Computed volume per atom, lattice thermal conductivity at 300 K and density of crystals of three elements

Calculations with PET-OMat-S+D3(BJ), run in UPET, gave the volume per atom, lattice thermal conductivity at 300 K and density of 9 crystals of three elements, which are listed in the table.

| crystal | structure | volume per atom (Å³) | lattice thermal conductivity at 300 K (W/(m K)) | density (g/cm³) |
|---|---|---|---|---|
| TiCoSb | half-Heusler | 16.415 | 26.6 | 7.71 |
| CoAgO2 | P6_3/mmc | 10.881 | 75.4 | 7.58 |
| GaIn3N4 | P6_3mc | 14.583 | 54.9 | 6.69 |
| AlAgO2 | P6_3/mmc | 11.053 | 44.3 | 6.27 |
| Rb2PtSe2 | Immm | 28.799 | 2.2 | 6.04 |
| BaCd2P2 | P-3m1 | 25.123 | 5.1 | 5.61 |
| Ga3SbAs2 | I-4m2 | 24.860 | 18.0 | 5.35 |
| YGaN2 | P-4m2 | 14.610 | 23.8 | 5.30 |
| BeCdSe2 | P-4m2 | 22.051 | 10.1 | 5.26 |

The largest volume per atom in the table was found for Rb2PtSe2 (28.799 Å³), the smallest volume per atom for CoAgO2 (10.881 Å³). Across the table, the volume per atom was generally smaller for crystals whose lattice thermal conductivity at 300 K was higher. TiCoSb did not follow this tendency. Its lattice thermal conductivity at 300 K was higher than that of YGaN2 (26.6 W/(m K) against 23.8 W/(m K)), yet its volume per atom was larger, at 16.415 Å³ against 14.610 Å³.